Films that contain oxygen: calculated minimum direct gap and electron affinity

For 14 films that contain oxygen, the minimum direct gap and electron affinity were calculated with HSE06@PBE in GPAW 26.7.0 and are given in the table. Structure relaxation had been done separately with PBEsol.

| crystal | crystal structure | film | minimum direct gap (eV) | electron affinity (eV) |
|---|---|---|---|---|
| BeO(11-20) | wurtzite | 8.1 Å | 7.609 | 1.06 |
| TaInO4(010) | P2/c | 17.4 Å | 4.901 | 3.41 |
| Bi2O3(001) | Pccn | 5.6 Å | 2.534 | 4.69 |
| TeO2(001) | – | 9 Å, Te at the surface | 3.880 | 2.49 |
| YNbO4(001) | P2/c | 7.9 Å | 5.714 | 2.79 |
| RbTlO(100) | P4/nmm | 7.6 Å | 2.097 | 2.79 |
| Na2SO4(001) | Fddd | 12.3 Å | 6.647 | 1.75 |
| LiInO2(100) | I4_1/amd | 8.7 Å | 3.492 | 3.36 |
| NaHO(010) | P2_1/m | 5.1 Å | 4.113 | 1.54 |
| Mg3ZnSnO5(100) | – | 9 Å, Sn at the surface | 2.569 | 4.31 |
| ZrO2(001) | rutile | 6.5 Å | 6.005 | 1.78 |
| BaLaHfBiO6(001) | – | 9 Å, Bi at the surface | 4.333 | 2.14 |
| MgTa2O6(010) | Pmn2_1 | 11.0 Å | 5.452 | 2.97 |
| Zr3Si3S4O8(001) | – | 8 Å, S at the surface | 2.888 | 4.06 |

In general, the electron affinity is smaller where the minimum direct gap is larger. YNbO4(001) has a larger minimum direct gap than NaHO(010), 5.714 eV against 4.113 eV. Its electron affinity is nevertheless larger, 2.79 eV against 1.54 eV. The largest electron affinity in the table belongs to Bi2O3(001), at 4.69 eV, and the smallest to BeO(11-20), at 1.06 eV.